This table covers 13 films with (001) faces that contain oxygen. It shows band gap and surface energy. These were computed with PBEsol, using the unnamed code.

| crystal | crystal structure | film | band gap (eV) | surface energy (J/m²) |
|---|---|---|---|---|
| GdGaO3(001) | C2/m | 17.3 Å | 1.706 | 1.819 |
| WO2(001) | rutile | 5.3 Å | 0.000 | 1.518 |
| GaInO3(001) | C2/m | 11.8 Å | 0.605 | 1.434 |
| GdScO3(001) | Pnma | 8.2 Å | 2.929 | 1.395 |
| Th2CeO6(001) | Immm | 17.5 Å | 1.770 | 1.323 |
| GaBiO3(001) | Pcca | 14.9 Å | 1.893 | 1.292 |
| NbNiO4(001) | P2/c | 9.9 Å | 0.301 | 1.090 |
| Ti3O5(001) | Cmcm | 5.0 Å | 0.783 | 1.005 |
| HfTiO4(001) | P-42_1m | 6.2 Å | 3.377 | 0.998 |
| VInO3(001) | Pnma | 7.8 Å | 0.000 | 0.967 |
| Na2Be2O3(001) | P2_1/c | 4.9 Å | 2.982 | 0.839 |
| Sr2CrO4(001) | I4/mmm | 18.8 Å | 0.000 | 0.650 |
| CsSeO4(001) | I4_1/amd | 10.9 Å | 0.000 | 0.102 |

Sorting by surface energy gives no clear order in band gap. The two look unrelated in this set. Compare Ti3O5(001) and HfTiO4(001). The surface energy is almost equal (1.005 J/m², 0.998 J/m²). The band gap is not (0.783 eV, 3.377 eV).